**Density, volume per atom and lattice parameter c of crystals of space group R3m that contain tellurium**

Below are density, volume per atom and lattice parameter c for 6 crystals of space group R3m that contain tellurium. All numbers come from PBE+D3 calculations run in Quantum ESPRESSO.

```
crystal    density (g/cm³)  volume per atom (Å³)  c (Å)
BiSbTe3              7.128                 33.25  30.04
BiSbTe2Se            6.988                 31.60  29.79
Sb2TeSe2             6.110                 28.76  28.97
Hg2TeSe              7.816                 32.28  22.05
Cd2TeSe              5.649                 31.70  21.92
Zn2TeSe              5.495                 25.49  20.38
```

Between Zn2TeSe (25.49 Å³) and BiSbTe3 (33.25 Å³) lies the whole spread of volume per atom in this table. Crystals with a higher density mostly have a larger volume per atom as well, though not in every case. Compare BiSbTe2Se with Cd2TeSe. The density of BiSbTe2Se is 6.988 g/cm³, that of Cd2TeSe 5.649 g/cm³, and yet the volume per atom of BiSbTe2Se (31.60 Å³) is smaller than that of Cd2TeSe (31.70 Å³). Mean atomic mass over volume per atom gives the density. Taking u and Å³ and multiplying by 1.6605 yields g/cm³.